Here 8 nickel-doped crystals are listed with maximum atomic orbital moment and maximum atomic spin moment. These values were calculated in VASP 6.6.1 with PBEsol+SOC. The structures used here come from an earlier relaxation with r2SCAN.

```
crystal	crystal structure	defect	max. orbital moment of an atom (μB)	max. spin moment of an atom (μB)
ZnS	P6_3mc	Ni-doped, cell of 32 atoms	0.266	1.20
MgSe	zinc blende	Ni-doped, cell of 54 atoms	0.179	1.24
BaCu2O2	I4_1/amd	Ni-doped, cell of 30 atoms	0.194	0.76
GaN	wurtzite	Ni-doped, cell of 36 atoms	0.118	1.64
Al2O3	R-3c	Ni-doped, cell of 70 atoms	0.050	0.74
AlN	zinc blende	Ni-doped, cell of 54 atoms	0.122	1.61
LiNbO3	R-3	Ni-doped, cell of 40 atoms	0.138	1.06
Cu2ZnSnS4	I-4	Ni-doped, cell of 40 atoms	0.086	0.97
```

Across this table, knowing the maximum atomic orbital moment of a crystal says little about its maximum atomic spin moment. Averaged over the 3 crystals that contain oxygen, the maximum atomic spin moment is 0.85 μB. Averaged over the others, it is 1.33 μB.